Data for films with (010) faces: density of states near the Fermi level, surface energy and work function

Below are 17 films with (010) faces with their density of states near the Fermi level, surface energy and work function. All values are calculated, with PBE in CP2K.

| crystal | crystal structure | film | DOS within 0.2 eV of the Fermi level (states/eV per atom) | surface energy (J/m²) | work function (eV) |
|---|---|---|---|---|---|
| Ta3B4(010) | Immm | 6.5 Å | 0.51 | 3.775 | 4.735 |
| TaNbC2(010) | C2/m | 14.2 Å | 0.41 | 3.221 | 4.037 |
| NbVP2(010) | Imm2 | 4.9 Å | 0.94 | 2.626 | 4.625 |
| W3MoSi8(010) | Cmmm | 11.8 Å | 0.48 | 2.488 | 4.569 |
| ZrTiSi2(010) | Pmn2_1 | 13.5 Å | 0.54 | 2.433 | 2.564 |
| TaW2CN2(010) | Amm2 | 17.6 Å | 0.32 | 2.423 | 4.594 |
| TiMo2(010) | Fmmm | 9.1 Å | 1.10 | 2.373 | 4.583 |
| WMoSi3Ge(010) | Amm2 | 4.6 Å | 0.68 | 2.025 | 4.508 |
| PdPtSi2(010) | Pmc2_1 | 12.2 Å | 0.48 | 1.971 | 4.881 |
| Ni2SiGe(010) | Pmc2_1 | 5.8 Å | 0.65 | 1.882 | 4.342 |
| MoSiGe(010) | P2_1/m | 3.4 Å | 0.55 | 1.844 | 4.625 |
| Al2CoPt2(010) | Imm2 | 3.7 Å | 0.73 | 1.637 | 4.575 |
| TaWO4(010) | Cmmm | 10.7 Å | 0.43 | 1.395 | 4.588 |
| YNi(010) | Pnma | 6.1 Å | 0.69 | 1.291 | 3.449 |
| NiPdSiGe(010) | Pmn2_1 | 17.1 Å | 0.42 | 1.270 | 4.767 |
| PtGe2(010) | Pnnm | 9.3 Å | 0.60 | 1.117 | 4.681 |
| SrPb(010) | Cmcm | 12.4 Å | 0.40 | 0.314 | 2.271 |

Sorting the crystals by surface energy does not bring their density of states near the Fermi level into any recognisable order. Of the crystals listed, Ta3B4(010) has the highest surface energy (3.775 J/m²) and SrPb(010) the lowest surface energy (0.314 J/m²). Averaged over the 4 crystals that contain tantalum, the surface energy is 2.704 J/m². For the rest it is 1.790 J/m².